This table holds the Debye temperature, elastic constant C12, elastic constant C11 and band gap that I calculated for 13 crystals of three elements. The calculations were done with PBEsol+D3(BJ) in SIESTA.

| crystal | structure | elastic Debye temperature (K) | C12 (GPa) | C11 (GPa) | band gap (eV) |
|---|---|---|---|---|---|
| Zn4Te3Se | P-43m | 222.56 | 46 | 74.1 | 1.246 |
| Cs4SeS4 | P-43m | 149.71 | 12 | 37.1 | 1.400 |
| MgCdS2 | P-4m2 | 250.98 | 43 | 90.8 | 2.213 |
| ZnHgSe2 | P-4m2 | 172.91 | 54 | 96.7 | 0.208 |
| NaCdF3 | cubic perovskite | 279.35 | 31 | 139.0 | 2.584 |
| CdSnO3 | R32 | 380.13 | 158 | 253.3 | 0.272 |
| MgCdSe2 | P-4m2 | 194.50 | 36 | 77.1 | 1.615 |
| GaIn3P4 | P-43m | 318.12 | 58 | 104.8 | 0.983 |
| LuAl3O6 | R3 | 668.57 | 164 | 394.5 | 4.985 |
| Ca2ZnN2 | I4/mmm | 480.98 | 56 | 180.2 | 0.518 |
| LaAgF4 | R-3m | 269.59 | 65 | 137.2 | 2.372 |
| MgCdTe2 | P-4m2 | 154.43 | 27 | 61.3 | 1.656 |
| HgCdSe2 | P-4m2 | 143.47 | 47 | 88.8 | 0.000 |

On the whole, a higher Debye temperature goes with a higher elastic constant C11 in this table. An exception is Zn4Te3Se: its Debye temperature (222.56 K) is higher than that of ZnHgSe2 (172.91 K), yet its elastic constant C11 (74.1 GPa) is lower than that of ZnHgSe2 (96.7 GPa). For the series MgCdS2 250.98 K, MgCdSe2 194.50 K, MgCdTe2 154.43 K, in which one element moves down its group, I find that the Debye temperature decreases steadily.